Each row of the table belongs to one of 18 point defects in crystals that contain aluminium and gives distance to the site's neighbours and change in volume per atom, calculated with PET-OMat-S in UPET.

```
crystal      crystal structure                      defect  mean distance to neighbours (Å)  change in volume (%)
Al3SbAs2                  Imm2  Sn-doped, cell of 30 atoms                             2.65                  0.24
Al13Os4                   C2/m                    7.69% Sn                             2.94                  2.70
AlCoIr2                  P-3m1  Ni-doped, cell of 32 atoms                             2.69                 -0.04
AlInSbP                    R3m                      25% Be                             2.39                 -3.62
ZnAl2O4                 spinel  Cd-doped, cell of 56 atoms                             2.11                  1.40
La2ScAlO6                  R-3  Zn-doped, cell of 40 atoms                             2.07                  1.95
AlN                zinc blende                    12.5% Zn                             2.01                  2.03
ZnAl4Ni                   I422  Fe-doped, cell of 24 atoms                             2.53                 -0.08
GaAlN2                    P3m1                    4.17% Si                             2.27                  3.29
NbAlO4                    C2/m  Cd-doped, cell of 36 atoms                             2.23                  4.52
Al2Cu                   I4/mcm                    3.12% Ni                             2.93                 -0.67
TiAl                     P-3m1  Nb-doped, cell of 36 atoms                             2.90                  0.17
AlInO3                     R3c  Zn-doped, cell of 40 atoms                             2.13                  2.80
AlGaPN                      Pm                     16.7% C                             2.02                 -0.10
BaHfAl4                  F-43m  Ti-doped, cell of 24 atoms                             3.34                 -0.13
Al2Ga3InSb6               P3m1  Pb-doped, cell of 36 atoms                             2.97                  2.08
Al2GaN3                   P3m1  Si-doped, cell of 24 atoms                             1.79                 -2.43
Al2Ga4AsP5                Pmm2                    12.5% Cd                             2.54                  1.85
```

Looking at the distance to the site's neighbours alone, the range runs from 1.79 Å for Si-doped Al2GaN3 to 3.34 Å for Ti-doped BaHfAl4. Here, knowing the distance to the site's neighbours of a crystal says little about its change in volume per atom.